We computed band gaps with PBE0@PBE in GPAW 26.7.0 for 13 crystals that contain silicon, and the table gives the results. All structures had already been relaxed with PBE. The calculations here used those structures. Do not count the mean atomic mass among the results. You can work it out from the formula.

| crystal | structure | mean atomic mass (u) | band gap (eV) |
|---|---|---|---|
| Rb2SiF6 | Fm-3m | 34.78 | 9.98 |
| SiO2 | P3_221 | 20.03 | 8.29 |
| HfSiO4 | Fmmm | 45.10 | 6.65 |
| Si3SnO8 | Immm | 27.58 | 5.98 |
| HfSiSnO6 | P2 | 46.81 | 5.89 |
| Li6MoSiO8 | Pm | 18.35 | 5.39 |
| Zn2SiO4 | I-42d | 31.83 | 5.25 |
| SiSb2O5 | Cmc2_1 | 43.95 | 4.57 |
| HfSiO4 | Cmmm | 45.10 | 4.44 |
| SnSiO4 | R-3m | 35.13 | 4.27 |
| ZrSi2GeO8 | P2/m | 29.00 | 4.17 |
| Si4Ge | Cm | 36.99 | 1.71 |
| Si3Ge | Pmn2_1 | 39.22 | 1.57 |

Now compare band gap and mean atomic mass. In this table there is no clear relation between them. Start with the extremes. Rb2SiF6 has the largest band gap in the table, at 9.98 eV. Si3Ge has the smallest, at 1.57 eV.